Data on volume per atom and density for crystals that contain manganese

The table below holds the volume per atom and density of 11 crystals that contain manganese, obtained from PET-OMat-S calculations performed in UPET 0.3.1. Unlike the other columns, the mean atomic mass comes directly from the formula, not from the calculations.

| crystal | structure | mean atomic mass (u) | volume per atom (Å³) | density (g/cm³) |
|---|---|---|---|---|
| Mg2VMnO6 | P4/mmm | 25.05 | 10.8 | 3.849 |
| Ba2MnHgS4 | P4/mmm | 82.30 | 30.5 | 4.484 |
| MnCu3Se2S2 | Cmm2 | 58.45 | 21.2 | 4.575 |
| Li2TaMn3O8 | C2/m | 34.83 | 11.4 | 5.064 |
| Sr2MnCoO5 | P4/mmm | 41.01 | 13.0 | 5.220 |
| La2VMnO6 | R-3 | 47.97 | 12.8 | 6.232 |
| Sr2MnBiO6 | Fm-3m | 53.52 | 13.8 | 6.428 |
| Mn3CuN | Pm-3m | 48.47 | 10.9 | 7.390 |
| MnPtO4 | Cmmm | 52.34 | 10.7 | 8.114 |
| Mn2CoCuGeSn | P3m1 | 70.62 | 14.2 | 8.261 |
| MnGaRu2 | Heusler | 81.70 | 13.4 | 10.096 |

At the extremes of volume per atom lie Ba2MnHgS4, with 30.5 Å³, and MnPtO4, with 10.7 Å³. Crystals with a larger volume per atom tend to have a higher mean atomic mass as well.

The trend does not hold for Li2TaMn3O8 and MnPtO4. Although the volume per atom of Li2TaMn3O8 is larger (11.4 Å³ versus 10.7 Å³), its mean atomic mass, 34.83 u, is lower than that of MnPtO4, 52.34 u. For the 6 crystals that contain oxygen, the volume per atom averages 12.1 Å³, compared with 18.0 Å³ for the rest. Although Mg2VMnO6 and Mn3CuN share almost the same volume per atom (10.8 Å³, 10.9 Å³), their mean atomic masses differ clearly, at 25.05 u and 48.47 u.